### Crystals that contain tantalum and their densities of states near the Fermi level

Table entries give the densities of states near the Fermi level for 14 crystals that contain tantalum. These values come from LDA+SOC calculations carried out in GPAW. Before these calculations, all structures were relaxed with r2SCAN. Mean atomic masses are taken from the formula of each crystal. These calculations say nothing about whether every crystal listed can be made. Some of the crystals exist only on paper.

```
crystal      structure  DOS within 0.2 eV of the Fermi level (states/eV per atom)  mean atomic mass (u)
Ta2W2Mo             Cm                                                      0.506                 165.1
TaSi2           P6_222                                                      0.356                  79.0
TaWAs2            Pmm2                                                      0.423                 128.7
TiTaNbAl5       P4/mmm                                                      0.356                  57.1
Ta2C              Pnnm                                                      0.280                 124.6
Ti2TaVSi4         Pmmm                                                      0.556                  55.0
TaW2Si4Ge2          Cm                                                      0.286                  89.6
Ta2C         CdI2 type                                                      0.208                 124.6
TaW               Cmme                                                      0.725                 182.4
ZrTiTaAl5       P4/mmm                                                      0.407                  56.9
Ta3Nb             Cmmm                                                      1.518                 158.9
TiTaAl5W        P4/mmm                                                      0.559                  68.4
Ti3TaSi4          Pmmm                                                      0.614                  54.6
Ti2Ta2Nb2C3       C2/m                                                      0.600                  75.5
```

The density of states near the Fermi level ranges from 0.208 states/eV per atom for Ta2C (CdI2 type) to 1.518 states/eV per atom for Ta3Nb. There is no discernible relation between the mean atomic mass and the density of states near the Fermi level in these data.